**Point defects in crystals that contain silicon and their substitution energy and density of states near the Fermi level**

This table presents the substitution energy and density of states near the Fermi level of 7 point defects in crystals that contain silicon. The values were computed with r2SCAN using GPAW 26.7.0.

| crystal | crystal structure | defect | substitution energy (eV) | DOS within 0.4 eV of the Fermi level (states/eV per atom) |
|---|---|---|---|---|
| Ta2Si | I4/mcm | Sn-doped, cell of 24 atoms | 2.673 | 0.5 |
| MoSiAs | P4/nmm | Al-doped, cell of 24 atoms | −0.326 | 0.5 |
| AlCo2Si2 | P-3m1 | Zn-doped, cell of 45 atoms | 0.977 | 0.4 |
| CoSi2 | fluorite | Mo-doped, cell of 24 atoms | 1.883 | 0.3 |
| CaSi2 | R-3m | Sc-doped, cell of 24 atoms | 0.362 | 0.2 |
| Si2GeC | Pmm2 | Ga-doped, cell of 32 atoms | 0.371 | 0.2 |
| Si3C | R3m | As-doped, cell of 28 atoms | 1.132 | 0.1 |

Knowing the substitution energy of a crystal in the table gives little indication of its density of states near the Fermi level. The substitution energy is highest for Sn-doped Ta2Si, with 2.673 eV, and lowest for Al-doped MoSiAs, with −0.326 eV. The defects are neutral, and their energies refer to atoms exchanged with the pure elements.